Maximum gap near the Fermi level and maximum atomic spin moment of point defects in crystals that contain zinc

The table below lists maximum gap near the Fermi level and maximum atomic spin moment for 11 point defects in crystals that contain zinc, all calculated with mBJ in VASP 6.6.1. Structural relaxation preceded these calculations and was done with r2SCAN.

```
crystal,crystal structure,defect,max. gap near the Fermi level (eV),max. spin moment of an atom (μB)
Mg4ZnO5,R-3m,"Zn vacancy, cell of 39 atoms",5.1,0.27
ZnAlGaO4,Imma,"Zn-on-Al antisite, cell of 28 atoms",4.1,0.16
ZnSiO3,R-3,"Au-doped, cell of 40 atoms",3.1,0.57
MgZn2O3,P3m1,"N-doped, cell of 24 atoms",2.3,0.63
ZnO,wurtzite,"Ag-doped, cell of 36 atoms",2.1,0.30
Mg3ZnO4,P3m1,"Au-doped, cell of 32 atoms",2.0,0.35
MgZn5O6,C222,"Zn vacancy (site 3 of 3), cell of 23 atoms",1.9,0.51
ZnS,R3m,5% Sb,1.5,0.30
ZnGa2S4,I-4,"Sb-doped, cell of 35 atoms",1.3,0.29
Mg2ZnCd3O6,Cm,"Ag-doped, cell of 24 atoms",1.1,0.35
Y4MgZnS8,F-43m,12.5% P,0.8,0.40
```

In this set the maximum atomic spin moment is largest for N-doped MgZn2O3 (0.63 μB) and smallest for the Zn-on-Al antisite in ZnAlGaO4 (0.16 μB). The maximum gap near the Fermi level gives little guide to the maximum atomic spin moment here.